## Films with (111) faces that contain palladium: computed maximum atomic spin moment and work function

For 6 films with (111) faces that contain palladium, the maximum atomic spin moment and work function were calculated with PBEsol using GPAW. The values are given below.

```
crystal         crystal structure                     film  max. spin moment of an atom (μB)  work function (eV)
FePd3(111)             Cu3Au type                    4.4 Å                              3.23                 5.1
Fe3Au3Pd2(111)                  –   9 Å, Fe at the surface                              2.91                 4.7
Fe3Pd(111)             Cu3Au type                    6.4 Å                              2.76                 4.9
Co2Pd3(111)                     –  11 Å, Co at the surface                              2.04                 4.9
Co3Pd2(111)                     –  10 Å, Pd at the surface                              1.80                 5.1
Ni2Pd3(111)                     –  11 Å, Ni at the surface                              0.94                 5.0
```

- The smallest maximum atomic spin moment is obtained for Ni2Pd3(111) (0.94 μB) and the largest maximum atomic spin moment for FePd3(111) (3.23 μB).
- No clear relation between maximum atomic spin moment and work function is seen in this table.
- The mean maximum atomic spin moment is 2.97 μB for the 3 crystals that contain iron and 1.59 μB for all others in the table.